**Calculated elastic constant C44, bulk modulus, density and volume per atom of crystals that contain lead**

For 11 crystals that contain lead, elastic constant C44, bulk modulus, density and volume per atom were computed. The method was PW91, and the program was SIESTA 5.4.2. The table shows the results.

| crystal | C44 (GPa) | bulk modulus (GPa) | density (g/cm³) | volume per atom (Å³) |
|---|---|---|---|---|
| Pt3Pb (Cu3Au type) | 57 | 170.4 | 18.41 | 17.87 |
| HfPbO3 (cubic perovskite) | 70 | 166.6 | 10.04 | 14.35 |
| SnPbO3 (cubic perovskite) | 69 | 138.4 | 8.67 | 14.33 |
| PbTiO3 (cubic perovskite) | 99 | 179.4 | 8.08 | 12.46 |
| PbZrO3 (cubic perovskite) | 65 | 157.5 | 7.86 | 14.64 |
| PbSe (rock salt) | 16 | 46.9 | 7.79 | 30.48 |
| Ba2SnPbO6 (P4/mmm) | 63 | 112.4 | 7.29 | 15.88 |
| Ge2PbC (P-6m2) | 29 | 57.7 | 6.79 | 22.29 |
| SrTi2PbO6 (Fm-3m) | 112 | 183.9 | 6.56 | 12.32 |
| Si2PbC3 (P3m1) | 90 | 147.8 | 6.26 | 13.24 |
| Li2MgPb (P6_3/mmc) | 14 | 27.1 | 4.35 | 23.42 |

- SrTi2PbO6 has the highest bulk modulus in the table, 183.9 GPa. The lowest bulk modulus belongs to Li2MgPb, with 27.1 GPa.
- Sorted by elastic constant C44, the crystals show a mostly rising bulk modulus. A crystal with a higher elastic constant C44 usually has a higher bulk modulus.
- SnPbO3 does not follow this. Its elastic constant C44 is higher than that of Pt3Pb, 69 GPa against 57 GPa. Yet its bulk modulus is lower: 138.4 GPa against 170.4 GPa.